The table lists minimum direct gap and density for 6 crystals of space group Cmcm, calculated with r2SCAN in GPAW 26.7.0.

```
crystal  minimum direct gap (eV)  density (g/cm³)
Ag2Te                      0.595              7.2
TlBr                       2.493              6.9
AgBr                       2.088              6.7
C                          3.766              3.3
NaPF4                      4.109              2.4
NaHO                       3.689              2.1
```

Minimum direct gap is largest for NaPF4, at 4.109 eV, and smallest for Ag2Te, at 0.595 eV. Crystals with a higher density mostly have a smaller minimum direct gap. TlBr and AgBr break the pattern. Density: 6.9 g/cm³ for TlBr, 6.7 g/cm³ for AgBr. Minimum direct gap: 2.493 eV for TlBr, 2.088 eV for AgBr, so the minimum direct gap of TlBr is larger.